The table lists the minimum direct gaps of 12 crystals of space group P4_2/mnm, calculated with HSE06 in VASP 6.6.1. Crystal structures come from a prior relaxation with r2SCAN. Mean atomic mass comes from the formula, not from the calculations.

| crystal | minimum direct gap (eV) | mean atomic mass (u) |
|---|---|---|
| BeO | 9.192 | 12.5 |
| HfO2 | 5.614 | 70.2 |
| ZrO2 | 5.238 | 41.1 |
| Ta2ZnO6 | 4.429 | 58.1 |
| AlAs | 2.308 | 51.0 |
| GaP | 2.121 | 50.3 |
| CdSe | 1.685 | 95.7 |
| Ge | 1.588 | 72.6 |
| Ga3Os | 1.514 | 99.8 |
| Ga3Ru | 1.260 | 77.6 |
| MgBi2O6 | 0.998 | 59.8 |
| In3Fe | 0.869 | 100.1 |

The minimum direct gap ranges from 0.869 eV for In3Fe to 9.192 eV for BeO. Minimum direct gap and mean atomic mass mostly move in opposite directions here. HfO2 runs against this: its minimum direct gap is larger than that of GaP (5.614 eV against 2.121 eV), but its mean atomic mass is higher (70.2 u against 50.3 u). The minimum direct gap averages 5.094 eV over the 5 crystals that contain oxygen and 1.621 eV over all others.